Exercise: minimum optical phonon frequency, formation energy, maximum zone-centre phonon frequency without LO shift and density across crystals that contain scandium

The table below lists the calculated minimum optical phonon frequency, formation energy, maximum zone-centre phonon frequency without LO shift and density of 9 crystals that contain scandium, obtained with PET-OMat-S+D3(BJ) in UPET.

```
crystal,structure,min. optical phonon at Γ (cm⁻¹),formation energy (eV/atom),"max. phonon at Γ, no LO shift (cm⁻¹)",density (g/cm³)
ScCl3,R-3,79,-2.4214,349.48,2.438
Sc5AlN6,P4/mmm,-67,-1.9550,777.34,4.295
Sc4InN5,C2/m,132,-1.6659,597.91,5.260
GdScAlN3,Imm2,-239,-1.5487,623.51,6.428
ScAgBr4,P2/m,39,-1.4813,261.54,4.666
Y2ScGaN4,C2/m,-34,-1.4519,600.46,5.807
Sc2Al3B3N8,Pm,-307,-1.1944,1053.60,3.469
ScAgI4,P2/m,34,-1.1730,232.24,5.404
Sc2Bi2Te3Se3,Cm,32,-0.7472,251.99,6.580
```

The minimum optical phonon frequency ranges from -307 cm⁻¹ for Sc2Al3B3N8 up to 132 cm⁻¹ for Sc4InN5. Next, set minimum optical phonon frequency against maximum zone-centre phonon frequency without LO shift. On the whole, the crystals with a higher minimum optical phonon frequency are those with a lower maximum zone-centre phonon frequency without LO shift. Against the tendency, Sc4InN5 combines a higher minimum optical phonon frequency than ScAgI4 (132 cm⁻¹ against 34 cm⁻¹) with a maximum zone-centre phonon frequency without LO shift that is higher (597.91 cm⁻¹ against 232.24 cm⁻¹). We find a further exception in ScCl3 and Sc2Bi2Te3Se3. Although ScCl3 has the higher minimum optical phonon frequency of the two, 79 cm⁻¹ compared with 32 cm⁻¹, its maximum zone-centre phonon frequency without LO shift (349.48 cm⁻¹) is higher than that of Sc2Bi2Te3Se3 (251.99 cm⁻¹). Among the crystals, 3 contain aluminium. Their mean minimum optical phonon frequency is -204 cm⁻¹, while that of the others is 47 cm⁻¹. Look at the sign of each phonon frequency in the table. A negative sign indicates an imaginary frequency, and this means the structure is unstable in the present form. Whether every one of these crystals can actually be made is not shown by such calculations. Some exist only on paper.